### Effective hole mass, shear modulus and Debye temperature of crystals that contain sulfur

The values below are calculated with LDA in VASP 6.6.1 and cover the effective hole mass, shear modulus and Debye temperature of 12 crystals that contain sulfur.

```
crystal        structure  hole mass (mₑ)  shear modulus (GPa)  elastic Debye temperature (K)
Cd4Te2SeS           Pmm2           0.119                 15.6                          178.5
Ba4Se3S5              P1           1.261                 12.8                          183.5
MgHgS2               R3m           0.258                 16.8                          212.3
Mg2CdHg2S5         I-4m2           0.330                 17.3                          215.7
Cd6SeS5             P3m1           0.301                 18.1                          216.8
Mg2HgSeS2             Cm           0.426                 16.7                          223.6
Li3PSe2S2           Fmm2           0.949                 10.7                          239.0
Zn3CdSe3S            R3m           0.240                 26.5                          263.3
Mg3TeS2             P3m1           0.423                 15.7                          265.8
Zn4TeSe2S           Amm2           0.208                 30.2                          279.7
Mg5SeS4           I4/mmm           0.458                 55.6                          535.5
Li2S        antifluorite           0.679                 36.3                          611.7
```

In most cases, the crystal with the higher shear modulus also has the higher Debye temperature. Compared with Li3PSe2S2, MgHgS2 has a higher shear modulus (16.8 GPa against 10.7 GPa) but a lower Debye temperature (212.3 K against 239.0 K), contrary to the trend.

Cd6SeS5 and Mg3TeS2 form a further counterexample. Although Cd6SeS5 has the higher shear modulus (18.1 GPa versus 15.7 GPa), it has a lower Debye temperature, with 216.8 K against 265.8 K for Mg3TeS2. The shear modulus ranges from 10.7 GPa for Li3PSe2S2 to 55.6 GPa for Mg5SeS4.